Densities of states near the Fermi level for a set of crystals of space group P2/m

The table below lists the densities of states near the Fermi level of 7 crystals of space group P2/m, calculated with SCAN in VASP 6.6.1. The calculations start from structures that had been relaxed beforehand with PBE+D3(BJ). The column for mean atomic mass needs no calculation, since it follows from the chemical formula.

```
crystal  mean atomic mass (u)  DOS within 0.2 eV of the Fermi level (states/eV per atom)
TiSnS4                   49.1                                                       0.11
TaGaSe4                  94.4                                                       0.24
TaInSe4                 101.9                                                       0.17
NiSbTe4                 115.1                                                       0.57
HfTaTe4                 145.0                                                       0.48
HfPtTe4                 147.3                                                       0.30
TaPtTe4                 147.7                                                       0.56
```

Where the mean atomic mass is higher, the density of states near the Fermi level is mostly higher as well. HfPtTe4 goes against this trend. Its mean atomic mass is higher than that of NiSbTe4, 147.3 u against 115.1 u. Yet its density of states near the Fermi level is lower, 0.30 states/eV per atom against 0.57 states/eV per atom.